Calculated band gaps for 14 crystals that contain sodium are given in the table. The calculations used HSE06 as implemented in the unnamed code. The geometries used here come from an earlier relaxation with PBE. The mean atomic mass is not a result of the calculations. It follows directly from the formula.

```
crystal                band gap (eV)  mean atomic mass (u)
Rb3Na2Br5 (I4/mmm)               5.0                    70
Na2MgPb (P6_3/mmc)               0.0                    69
Na2Nb2Se3O3 (R3)                 1.3                    52
NaNdO2 (I4_1/amd)                3.8                    50
Na3SI (Pm-3m)                    3.5                    46
Na2Sb2S3O3 (R3)                  0.0                    43
Na12CuAgAu2O8 (Amm2)             3.0                    40
Na2TaAsO6 (R-3)                  4.0                    40
NaSr2LaTi4O12 (P-42m)            3.3                    36
Na12In2CuAgO8 (Amm2)             0.0                    34
NaNbO3 (R-3)                     5.6                    33
NaNiO2 (C2/m)                    2.2                    28
NaNbH3O (P-1)                    0.0                    22
NaLiO (I4/mmm)                   1.5                    15
```

I see no clear relation between the band gap and the mean atomic mass in this table.